The band gap and effective hole mass of 6 crystals of three elements appear in the table that follows. They come from calculations with r2SCAN+rVV10, carried out in VASP 6.6.1. The mean atomic mass listed here is fixed by the formula and is not part of the computed data.

```
crystal          band gap (eV)  hole mass (mₑ)  mean atomic mass (u)
W2Se3S (Cm)               1.13             0.8                   106
Mo4Te5Se3 (Cm)            0.69             1.5                   105
SiPS3 (Pc)                1.86             1.6                    31
B4P3N (Imm2)              0.49             0.3                    19
ZnCdTe2 (P-3m1)           0.60             0.3                   108
GeSnO2 (P4mm)             0.68             1.1                    56
```

The band gap is largest for SiPS3 (1.86 eV) and smallest for B4P3N (0.49 eV). As a general tendency, where the band gap is larger, the effective hole mass is larger too. Compare W2Se3S with Mo4Te5Se3. The band gap of W2Se3S is larger (1.13 eV against 0.69 eV), while its effective hole mass is smaller (0.8 mₑ against 1.5 mₑ).